## Table of maximum gap near the Fermi level, change in volume per atom and distance to the site's neighbours for point defects in crystals that contain indium

Below are the maximum gap near the Fermi level, change in volume per atom and distance to the site's neighbours of 7 point defects in crystals that contain indium. All values come from r2SCAN calculations run in the unnamed code.

```
crystal     crystal structure                      defect  max. gap near the Fermi level (eV)  change in volume (%)  mean distance to neighbours (Å)
AlGa2InSb4               Pmm2                      25% Ge                                0.43                  -5.2                            2.576
Mg2InAgTe4              I-42m  Ge-doped, cell of 32 atoms                                0.65                  -0.5                            2.760
AlIn3N4                 P-43m  Ge-doped, cell of 32 atoms                                0.66                   0.9                            1.901
GaInO3               P6_3/mmc  Ni-doped, cell of 40 atoms                                0.71                  -0.4                            1.914
YSc2InN4               I4/mmm  Hf-doped, cell of 32 atoms                                0.99                   0.0                            2.275
Sc3In2N5                 R-3m  Cd-doped, cell of 30 atoms                                1.66                   0.5                            2.396
ScAlGaInO6                 R3  Zr-doped, cell of 40 atoms                                3.68                   1.2                            2.130
```

Broadly speaking, the crystals whose change in volume per atom is larger are also the ones whose maximum gap near the Fermi level is larger. The trend does not hold for Ge-doped AlIn3N4 and Hf-doped YSc2InN4. The change in volume per atom is 0.9 % for Ge-doped AlIn3N4 and 0.0 % for Hf-doped YSc2InN4, while the maximum gap near the Fermi level is 0.66 eV for Ge-doped AlIn3N4, which is smaller than the 0.99 eV of Hf-doped YSc2InN4.

The largest change in volume per atom in the table belongs to Zr-doped ScAlGaInO6 (1.2 %), and the smallest to AlGa2InSb4 with 25% Ge (-5.2 %). The 3 crystals that contain scandium have a mean change in volume per atom of 0.6 %, compared with -1.3 % for the others.